Here we compare densities for 11 crystals that contain fluorine. The values come from calculations with PBEsol, run in GPAW. The mean atomic mass is not a calculated result. It follows from the formula.

| crystal | structure | mean atomic mass (u) | density (g/cm³) |
|---|---|---|---|
| KMnTlF4 | I4mm | 53 | 5.29 |
| K2ZrF6 | C2/c | 31 | 3.67 |
| Ca2ZnF6 | Immm | 29 | 3.90 |
| CaMgF4 | P4/mmm | 23 | 3.33 |
| Rb2AgBiF6 | Fm-3m | 60 | 5.08 |
| PdF4 | I4_1md | 36 | 4.74 |
| BaZnAsF | P4/nmm | 74 | 5.90 |
| Ti4Pb2ClO9F | Cm | 47 | 5.83 |
| KCaF3 | cubic perovskite | 27 | 2.63 |
| CsNaNiF4 | I4mm | 42 | 4.07 |
| CsHfF3 | cubic perovskite | 74 | 7.19 |

Look at mean atomic mass and density side by side. A higher mean atomic mass usually comes with a higher density. Take Rb2AgBiF6 and Ti4Pb2ClO9F. Rb2AgBiF6 has the higher mean atomic mass, 60 u against 47 u. But its density is lower, 5.08 g/cm³ against 5.83 g/cm³. The volume per atom of Rb2AgBiF6 is 19.7 Å³. For Ti4Pb2ClO9F it is 13.5 Å³. This difference is the reason Rb2AgBiF6 is less dense, even with its heavier atoms. Density is mean atomic mass divided by volume per atom.